Density of states near the Fermi level and Fermi velocity of crystals that contain titanium

Unnamed-code calculations with HSE06 gave the density of states near the Fermi level and Fermi velocity of the 9 crystals that contain titanium tabulated below. The crystal structures were relaxed beforehand with r2SCAN. The mean atomic mass is not calculated but follows from the formula.

| crystal | structure | mean atomic mass (u) | DOS within 0.2 eV of the Fermi level (states/eV per atom) | mean Fermi velocity (×10⁵ m/s) |
|---|---|---|---|---|
| TiTe | NiAs type | 87.73 | 0.48 | 2.7 |
| TiAlCuPt | F-43m | 83.37 | 0.16 | 2.8 |
| TiNbAlW | P4mm | 87.90 | 0.39 | 3.0 |
| Zr2TiIn | P4/mmm | 86.28 | 0.80 | 3.4 |
| TiAlCuIr | F-43m | 82.65 | 0.65 | 3.7 |
| TiAlWMo | P4mm | 88.66 | 0.35 | 3.9 |
| Ti2SiGe | Cmmm | 49.11 | 0.41 | 4.2 |
| Ti2RuMo | Heusler | 73.19 | 0.80 | 5.4 |
| TiAlCu2 | Heusler | 50.49 | 0.33 | 6.6 |

Mean density of states near the Fermi level: 0.38 states/eV per atom for the 5 crystals that contain aluminium, 0.62 states/eV per atom for the rest. Across these crystals, density of states near the Fermi level and mean atomic mass vary without a clear connection.